## Single layers: in-plane Young's modulus and mean nearest-neighbour distance

Calculations with PET-MAD-S 1.6+D3(BJ) in UPET give the in-plane Young's modulus and mean nearest-neighbour distance for the 13 single layers in the table below.

| crystal | in-plane Young's modulus (N/m) | mean nearest-neighbour distance (Å) |
|---|---|---|
| ZnGa2O4 | 192.93 | 1.856 |
| SnBrN | 131.10 | 2.315 |
| ZrBrN | 132.23 | 2.345 |
| SiSeS | 92.18 | 2.370 |
| PtSnS4 | 77.42 | 2.428 |
| ZrHf2S6 | 72.44 | 2.546 |
| ZrHfSnS6 | 68.44 | 2.556 |
| BiClO | 90.91 | 2.559 |
| SnSeS | 62.76 | 2.624 |
| WTe2 | 64.37 | 2.747 |
| LuInAsCl | 50.30 | 2.787 |
| LuTlAsCl | 51.64 | 2.810 |
| ScBiTeSe2 | 65.61 | 2.839 |

As a rule of thumb, a larger mean nearest-neighbour distance goes with a lower in-plane Young's modulus in this table, with some exceptions. One exception: BiClO has a larger mean nearest-neighbour distance than ZrHf2S6 (2.559 Å against 2.546 Å), while its in-plane Young's modulus is higher (90.91 N/m against 72.44 N/m).